Properties of films that contain germanium: electron affinity, band gap and ionisation energy

Listed here are 14 films that contain germanium together with their electron affinity, band gap and ionisation energy. All values were obtained from PBEsol calculations carried out in GPAW.

| crystal | crystal structure | film | electron affinity (eV) | band gap (eV) | ionisation energy (eV) |
|---|---|---|---|---|---|
| GeO2(100) | P4_2/mnm | 11.1 Å | 6.4 | 1.98 | 8.38 |
| BeGeAs2(11-20) | R3m | 3.8 Å | 4.5 | 0.88 | 5.35 |
| Ge5C(11-20) | P3m1 | 3.8 Å | 4.3 | 0.35 | 4.67 |
| Si4GeC(010) | Cm | 3.6 Å | 4.3 | 0.80 | 5.12 |
| SiGe6C(11-20) | P3m1 | 3.8 Å | 4.2 | 0.50 | 4.69 |
| GeSnTeS(11-20) | R3m | 8.3 Å | 4.1 | 0.65 | 4.71 |
| GeSe2(110) | Pa-3 | 9.6 Å | 4.1 | 0.49 | 4.55 |
| Si3Ge(100) | C2/m | 12.7 Å, H-capped | 3.9 | 0.75 | 4.64 |
| SiGe(010) | Imm2 | 6.5 Å, H-capped | 3.9 | 0.72 | 4.58 |
| GePbSeS(100) | Pmn2_1 | 4.1 Å | 3.7 | 1.10 | 4.76 |
| Al2Ge2O7(001) | C2/c | 4.6 Å | 3.4 | 3.22 | 6.63 |
| ZrGeO4(100) | C2/m | 16.9 Å | 3.4 | 3.39 | 6.77 |
| SiGe3(11-20) | R3m | 6.0 Å, H-capped | 3.3 | 1.37 | 4.63 |
| Ge5Sn(11-20) | P3m1 | 4.1 Å, H-capped | 3.2 | 1.67 | 4.90 |

Crystals with a larger band gap generally have a higher ionisation energy as well. Against this tendency, the ionisation energy of SiGe3(11-20) is lower than that of GeSnTeS(11-20), 4.63 eV as opposed to 4.71 eV, even though SiGe3(11-20) has the larger band gap of the two (1.37 eV as opposed to 0.65 eV).